Values of density of states near the Fermi level, substitution energy and distance to the site's neighbours for point defects in crystals that contain ruthenium

Each row holds one of 11 point defects in crystals that contain ruthenium. The columns give density of states near the Fermi level, substitution energy and distance to the site's neighbours. The values come from calculations with r2SCAN+rVV10 in the unnamed code.

| crystal | crystal structure | defect | DOS within 0.4 eV of the Fermi level (states/eV per atom) | substitution energy (eV) | mean distance to neighbours (Å) |
|---|---|---|---|---|---|
| Al8CoCuRu2 | P4/mmm | Fe-doped, cell of 48 atoms | 0.340 | 1.11 | 2.48 |
| Sr2RuO4 | I4/mmm | Cl-doped, cell of 35 atoms | 0.463 | 1.22 | 2.42 |
| Mg3Sc2Ru | P4/mmm | Cd-doped, cell of 54 atoms | 0.415 | -0.24 | 3.11 |
| LuRu2Si2 | I4/mmm | Ge-doped, cell of 25 atoms | 0.431 | 0.68 | 2.42 |
| Ru | hcp | Be-doped, cell of 36 atoms | 0.795 | 0.63 | 2.66 |
| RuMo | WC type | Cr-doped, cell of 36 atoms | 0.903 | 0.45 | 2.69 |
| RuO2 | Pa-3 | N-doped, cell of 48 atoms | 0.529 | 2.73 | 1.92 |
| Co4RuSi10 | Immm | Fe-doped, cell of 30 atoms | 0.373 | 0.90 | 2.32 |
| RuSi | CsCl type | Mn-doped, cell of 32 atoms | 0.132 | 0.68 | 2.45 |
| Al4RhRu3 | Im-3m | Cu-doped, cell of 32 atoms | 0.595 | 1.28 | 2.61 |
| TiRu | CsCl type | Fe-doped, cell of 32 atoms | 0.252 | 1.31 | 2.62 |

In this table the density of states near the Fermi level and the distance to the site's neighbours show no clear relation. The density of states near the Fermi level is highest for Cr-doped RuMo (0.903 states/eV per atom). It is lowest for Mn-doped RuSi (0.132 states/eV per atom). Averaged over the 3 crystals that contain silicon, the density of states near the Fermi level is 0.312 states/eV per atom. Averaged over the others, it is 0.536 states/eV per atom.